vdW-DF-cx calculations in Quantum ESPRESSO gave the minimum direct gaps listed here for 6 crystals that contain molybdenum. All crystal structures had been relaxed with another method, rev-vdW-DF2, before these runs. The mean atomic mass is not a calculated result but follows from the formula.

```
crystal   structure  minimum direct gap (eV)  mean atomic mass (u)
WMo3Te8       P-6m2                    0.959                   124
W3MoSe8        Pmm2                    1.110                   107
Mo4Te7Se       P3m1                    0.631                   113
MoO3           Pnma                    2.636                    36
W3MoTe8       P-6m2                    0.885                   139
MoTe2      P6_3/mmc                    1.030                   117
```

Crystals with a higher mean atomic mass mostly have a smaller minimum direct gap. One exception is WMo3Te8 compared with Mo4Te7Se: a higher mean atomic mass (124 u against 113 u), but a larger minimum direct gap (0.959 eV against 0.631 eV). At 2.636 eV, the minimum direct gap of MoO3 is the largest in the table. At 0.631 eV, that of Mo4Te7Se is the smallest.